Computed values of effective hole mass, band gap and effective electron mass for crystals that contain nitrogen

For 9 crystals that contain nitrogen, the effective hole mass, band gap and effective electron mass were obtained from PBE+D3(BJ) calculations carried out with Quantum ESPRESSO 7.5, and the results are collected in the following table. All calculations start from geometries that had been relaxed with PBEsol.

```json
[
  {"crystal": "GaN", "structure": "wurtzite", "hole mass (mₑ)": 0.42, "band gap (eV)": 1.981, "electron mass (mₑ)": 0.2},
  {"crystal": "Al2GaP2N", "structure": "Imm2", "hole mass (mₑ)": 0.32, "band gap (eV)": 0.829, "electron mass (mₑ)": 0.2},
  {"crystal": "Sr6SbPN2", "structure": "P4/mmm", "hole mass (mₑ)": 0.25, "band gap (eV)": 0.338, "electron mass (mₑ)": 0.2},
  {"crystal": "B2PN", "structure": "P-4m2", "hole mass (mₑ)": 0.27, "band gap (eV)": 0.428, "electron mass (mₑ)": 0.3},
  {"crystal": "Al5GaN6", "structure": "P31m", "hole mass (mₑ)": 0.64, "band gap (eV)": 3.768, "electron mass (mₑ)": 0.3},
  {"crystal": "AlN", "structure": "wurtzite", "hole mass (mₑ)": 0.66, "band gap (eV)": 4.165, "electron mass (mₑ)": 0.3},
  {"crystal": "B4P3N", "structure": "P6_3mc", "hole mass (mₑ)": 0.34, "band gap (eV)": 0.760, "electron mass (mₑ)": 0.4},
  {"crystal": "B8P3N5", "structure": "Cm", "hole mass (mₑ)": 0.33, "band gap (eV)": 1.089, "electron mass (mₑ)": 0.4},
  {"crystal": "BN", "structure": "wurtzite", "hole mass (mₑ)": 0.69, "band gap (eV)": 5.255, "electron mass (mₑ)": 0.4}
]
```

The band gap ranges from 0.338 eV for Sr6SbPN2 to 5.255 eV for BN. A larger effective hole mass is usually accompanied by a larger band gap in this table. Not every pair follows the trend. B4P3N, whose effective hole mass is larger than that of Al2GaP2N (0.34 mₑ versus 0.32 mₑ), has a band gap of 0.760 eV, which is smaller than the 0.829 eV found for Al2GaP2N. The 5 crystals that contain phosphorus have a mean band gap of 0.689 eV, compared with 3.792 eV for the others. Descending one group of the periodic table, as in BN 5.255 eV, AlN 4.165 eV, GaN 1.981 eV, the band gap falls steadily. The band gaps from PBE+D3(BJ) generally fall short of those found by measurement.